## Minimum direct gaps in a set of crystals that contain aluminium

This entry holds the minimum direct gaps of 8 crystals that contain aluminium, as calculated with r2SCAN in the unnamed code. The structures used here come from earlier relaxations with r2SCAN+D3(BJ). The mean atomic mass column comes from the formulas, not from the calculations.

| crystal | mean atomic mass (u) | minimum direct gap (eV) |
|---|---|---|
| AlB3N4 (Imm2) | 14.43 | 3.359 |
| Al2GaB3N6 (P-6m2) | 20.01 | 2.049 |
| Al2PN (P-6m2) | 24.74 | 1.666 |
| Li3AlGa2Se3S3 (Cm) | 43.36 | 1.511 |
| AlGa2In3Se3S3 (Cm) | 70.33 | 1.284 |
| AlAuF4 (Cmmm) | 49.99 | 1.237 |
| AlGa2Tl3Se3S3 (Cm) | 92.72 | 0.565 |
| AlB3As4 (Imm2) | 44.89 | 0.382 |

The minimum direct gap is largest for AlB3N4, with 3.359 eV, and smallest for AlB3As4, with 0.382 eV. On the whole, the minimum direct gap falls as the mean atomic mass rises: where the mean atomic mass is higher, the minimum direct gap is mostly smaller. The tendency does not hold for AlGa2In3Se3S3 and AlB3As4. Although AlGa2In3Se3S3 has the higher mean atomic mass, 70.33 u compared with 44.89 u, its minimum direct gap of 1.284 eV is larger than the 0.382 eV of AlB3As4. The 3 crystals that contain nitrogen have a mean minimum direct gap of 2.358 eV, the others one of 0.996 eV. These results say nothing about whether every one of these crystals can actually be made, and some are known only from calculations.